**Crystals of space group Pnma: mean nearest-neighbour distance and density**

Below are the mean nearest-neighbour distance and density of 14 crystals of space group Pnma. They come from PET-OMat-S calculations in UPET 0.3.1.

| crystal | mean nearest-neighbour distance (Å) | density (g/cm³) |
|---|---|---|
| NaTaO3 | 2.086 | 6.895 |
| Bi2S3 | 2.674 | 6.473 |
| FeMoP | 2.287 | 8.334 |
| SrCaSn | 3.299 | 3.860 |
| Cr3C | 2.047 | 7.184 |
| Bi2Se3 | 2.801 | 7.173 |
| MnAs | 2.362 | 7.621 |
| MnSeO3 | 1.840 | 4.684 |
| NbIrGe | 2.556 | 12.443 |
| Rh2Sn | 2.674 | 11.104 |
| Bi2Te3 | 3.003 | 7.035 |
| CoPdAs | 2.386 | 9.649 |
| LaFeO3 | 2.115 | 6.409 |
| YCrO3 | 2.063 | 5.513 |

For density, NbIrGe stands at the top with 12.443 g/cm³. SrCaSn stands at the bottom with 3.860 g/cm³. In this table, density and mean nearest-neighbour distance show no clear relation.